This table lists the minimum optical phonon frequency, density, maximum zone-centre phonon frequency without LO shift and volume per atom of 17 crystals of space group R3m, calculated with PET-OMAD-S in UPET 0.3.1.

```
crystal,min. optical phonon at Γ (cm⁻¹),density (g/cm³),"max. phonon at Γ, no LO shift (cm⁻¹)",volume per atom (Å³)
GaB4P2N3,114.65,3.89,1112,9.2
Ta3VMoC5,78.70,12.02,695,10.4
HfSi6C7,-75.52,4.61,893,11.1
Si7PbC8,54.72,4.63,892,11.2
Hf6NbC4N3,62.71,12.66,680,11.8
Ti2Ta3Si2C3,23.65,9.47,675,12.8
W3Mo4,130.23,14.32,226,15.5
Ga2CS,100.52,4.83,621,15.8
InBAs2,58.65,5.62,604,20.3
Al8AsP7,44.31,2.54,464,20.7
Ga3In2As4N,29.18,5.55,570,22.5
Zn2AsBr,38.58,4.76,273,24.9
Sn2Pb5Se2S5,24.97,7.29,218,25.9
GaIn3SbP3,52.84,5.01,306,26.1
Al2BiAs,49.88,5.17,338,27.1
BaSiGe,85.54,4.79,291,27.5
Si3Sn2Pb3,18.40,6.36,316,30.8
```

The volume per atom ranges from 9.2 Å³ for GaB4P2N3 up to 30.8 Å³ for Si3Sn2Pb3. There is a general tendency here: the maximum zone-centre phonon frequency without LO shift is mostly lower where the volume per atom is larger. Compare Al2BiAs with W3Mo4. Although the volume per atom of Al2BiAs is larger (27.1 Å³ against 15.5 Å³), its maximum zone-centre phonon frequency without LO shift is higher, at 338 cm⁻¹ against 226 cm⁻¹.

Some frequencies below are listed as negative. These are imaginary frequencies, and they mean the structure isn't stable as given here.